Computed values of maximum atomic spin moment and gap between filled and empty levels for point defects in crystals that contain calcium

Listed here are 6 point defects in crystals that contain calcium together with their maximum atomic spin moment and gap between filled and empty levels, each value having been calculated at the HSE06 level in VASP 6.6.1. The atomic positions and cell shapes had been optimized beforehand with r2SCAN.

```
crystal	crystal structure	defect	max. spin moment of an atom (μB)	gap between filled and empty levels (eV)
CaLaAlO4	I4mm	Zn-doped, cell of 35 atoms	0.166	0.5
CaWO4	I4_1/a	V-doped, cell of 24 atoms	0.250	0.6
CaB2S4	Cccm	Sc-doped, cell of 42 atoms	0.700	1.1
CaO	rock salt	3.7% Ge	0.726	0.7
CaF2	fluorite	Pd-doped, cell of 24 atoms	1.633	3.9
CaFeSeO	Pnma	Fe vacancy, cell of 31 atoms	3.924	1.9
```

At the upper end of the range of maximum atomic spin moments stands the Fe vacancy in CaFeSeO with 3.924 μB, and at the lower end Zn-doped CaLaAlO4 with 0.166 μB. A larger maximum atomic spin moment is usually accompanied by a larger gap between filled and empty levels in this table. Not every pair follows the trend. CaO with 3.7% Ge, whose maximum atomic spin moment is larger than that of Sc-doped CaB2S4 (0.726 μB versus 0.700 μB), has a gap between filled and empty levels of 0.7 eV, which is smaller than the 1.1 eV found for Sc-doped CaB2S4.